# Table of maximum gap near the Fermi level, maximum atomic spin moment and substitution energy for point defects in crystals that contain gallium

None of the numbers below were measured. The maximum gap near the Fermi level, maximum atomic spin moment and substitution energy of these 6 point defects in crystals that contain gallium were calculated with r2SCAN in VASP.

```json
[
  {"crystal": "GaIn3P4", "crystal structure": "Cm", "defect": "Ti-doped, cell of 32 atoms", "max. gap near the Fermi level (eV)": 0.83, "max. spin moment of an atom (μB)": 0.784, "substitution energy (eV)": -0.2},
  {"crystal": "GaP", "crystal structure": "zinc blende", "defect": "V-doped, cell of 54 atoms", "max. gap near the Fermi level (eV)": 1.13, "max. spin moment of an atom (μB)": 1.833, "substitution energy (eV)": 0.6},
  {"crystal": "GaInO3", "crystal structure": "P6_3/mmc", "defect": "Hg-doped, cell of 40 atoms", "max. gap near the Fermi level (eV)": 1.26, "max. spin moment of an atom (μB)": 0.174, "substitution energy (eV)": 5.2},
  {"crystal": "Ga2Se3", "crystal structure": "Cc", "defect": "Cd-doped, cell of 50 atoms", "max. gap near the Fermi level (eV)": 1.44, "max. spin moment of an atom (μB)": 0.255, "substitution energy (eV)": 1.0},
  {"crystal": "Al4GaInN6", "crystal structure": "Cm", "defect": "C-doped, cell of 48 atoms", "max. gap near the Fermi level (eV)": 1.94, "max. spin moment of an atom (μB)": 0.317, "substitution energy (eV)": 4.7},
  {"crystal": "GaAl3N4", "crystal structure": "Pm", "defect": "Cd-doped, cell of 32 atoms", "max. gap near the Fermi level (eV)": 3.16, "max. spin moment of an atom (μB)": 0.387, "substitution energy (eV)": 6.2}
]
```

A larger maximum gap near the Fermi level mostly comes with a higher substitution energy. Cd-doped Ga2Se3 and Hg-doped GaInO3 go against this trend. Cd-doped Ga2Se3 has the larger maximum gap near the Fermi level (1.44 eV against 1.26 eV), yet its substitution energy is lower, at 1.0 eV against 5.2 eV. Cd-doped GaAl3N4 has the largest maximum gap near the Fermi level in the table, at 3.16 eV, and Ti-doped GaIn3P4 the smallest, at 0.83 eV. These are neutral defects, and any atom added or removed is exchanged with its pure element.